**Computed outward shift of the neighbours and density of states near the Fermi level of point defects in crystals that contain germanium**

Here 6 point defects in crystals that contain germanium appear with their outward shift of the neighbours and density of states near the Fermi level, each computed with PBE using GPAW.

| crystal | crystal structure | defect | mean outward shift of neighbours (Å) | DOS within 0.4 eV of the Fermi level (states/eV per atom) |
|---|---|---|---|---|
| Ge7Sn | Pmm2 | Ge-on-Sn antisite, cell of 32 atoms | -0.1 | 0.057 |
| W2MoSi5Ge | Cm | Ge-on-Si antisite (next to 3 Mo, 5 Si and 2 W), cell of 27 atoms | 0.0 | 0.162 |
| Si6Ge5C | P3m1 | Si vacancy (site 6 of 6), cell of 35 atoms | 0.3 | 0.162 |
| Si4Ge2SnC3 | Cm | C vacancy (site 1 of 3), cell of 29 atoms | 0.2 | 0.199 |
| Si2GeC | P3m1 | Ge-on-C antisite, cell of 36 atoms | 0.3 | 0.208 |
| Ge2Sn | P3m1 | Ge vacancy (site 7 of 8), cell of 35 atoms | -0.3 | 0.236 |

The 3 crystals that contain carbon have a mean outward shift of the neighbours of 0.3 Å, the others one of -0.1 Å. The table reveals no clear link between the outward shift of the neighbours and the density of states near the Fermi level.